For 7 crystals of space group R32, the table gives the transverse speed of sound, lattice parameter a and Young's modulus as calculated with PET-OMAD-S in UPET 0.3.1.

```
crystal,transverse speed of sound (km/s),a (Å),Young's modulus (GPa)
Ta2NbN3,3.906,5.0765,487.6
TaNb2N3,4.263,5.0819,477.2
Zr5Be,1.981,5.4812,68.5
Sc5AlN6,4.543,6.2739,198.1
AlInS3,2.973,6.3228,94.9
GaInS3,2.438,6.3713,75.0
Ta3Al2W3,2.493,7.1360,240.4
```

A higher transverse speed of sound mostly goes with a higher Young's modulus. The tendency does not hold for Sc5AlN6 and Ta2NbN3: the transverse speed of sound of Sc5AlN6 is higher (4.543 km/s against 3.906 km/s), but its Young's modulus, 198.1 GPa, is lower than that of Ta2NbN3, 487.6 GPa.

At the extremes of transverse speed of sound stand Sc5AlN6 with 4.543 km/s and Zr5Be with 1.981 km/s. Averaged over the 3 crystals that contain nitrogen, the transverse speed of sound is 4.237 km/s, against 2.471 km/s for the rest.